## A table of surface energy, mean nearest-neighbour distance and density of states near the Fermi level for films with (11-20) faces that contain ruthenium

Each row of the table is one of 11 films with (11-20) faces that contain ruthenium. The surface energy, mean nearest-neighbour distance and density of states near the Fermi level are given for each. The calculations used PBEsol and were run in Quantum ESPRESSO 7.5.

| crystal | crystal structure | film | surface energy (J/m²) | mean nearest-neighbour distance (Å) | DOS within 0.2 eV of the Fermi level (states/eV per atom) |
|---|---|---|---|---|---|
| RhRu(11-20) | R-3m | 5.3 Å | 3.126 | 2.5302 | 1.516 |
| IrRu(11-20) | WC type | 8.1 Å | 3.769 | 2.5671 | 1.527 |
| AgRu(11-20) | R-3m | 5.4 Å | 1.902 | 2.5845 | 1.445 |
| PdRuSi4(11-20) | R-3m | 6.0 Å | 1.384 | 2.4002 | 0.429 |
| RuMo(11-20) | WC type | 9.6 Å | 2.999 | 2.5828 | 1.027 |
| NiCuRu2(11-20) | R-3m | 3.9 Å | 2.794 | 2.4187 | 1.706 |
| PtRu(11-20) | WC type | 6.8 Å | 2.754 | 2.5750 | 1.499 |
| NiRu2(11-20) | P-3m1 | 6.6 Å | 2.915 | 2.4750 | 1.410 |
| Al4NiRu(11-20) | R-3m | 6.1 Å | 1.585 | 2.4279 | 0.524 |
| LaRu3SiSb(11-20) | P-6m2 | 8.6 Å | 1.714 | 2.5740 | 1.070 |
| ZrHfRu2Sb2(11-20) | R3m | 8.8 Å | 1.586 | 2.5967 | 0.841 |

Start with the extremes. NiCuRu2(11-20) has the highest density of states near the Fermi level in the table, at 1.706 states/eV per atom. PdRuSi4(11-20) has the lowest, at 0.429 states/eV per atom. A rough rule holds in this set. A higher surface energy tends to come with a higher density of states near the Fermi level. Treat it as a tendency only. Here is a case that breaks the rule. RuMo(11-20) has a surface energy of 2.999 J/m², AgRu(11-20) one of 1.902 J/m². So the surface energy is higher for RuMo(11-20). Its density of states near the Fermi level is 1.027 states/eV per atom, though, and that is lower than 1.445 states/eV per atom for AgRu(11-20). We see the same kind of exception for RhRu(11-20) and NiCuRu2(11-20). The surface energy is higher for RhRu(11-20) (3.126 J/m²) than for NiCuRu2(11-20) (2.794 J/m²). The density of states near the Fermi level does not follow. It is lower for RhRu(11-20) (1.516 states/eV per atom) than for NiCuRu2(11-20) (1.706 states/eV per atom).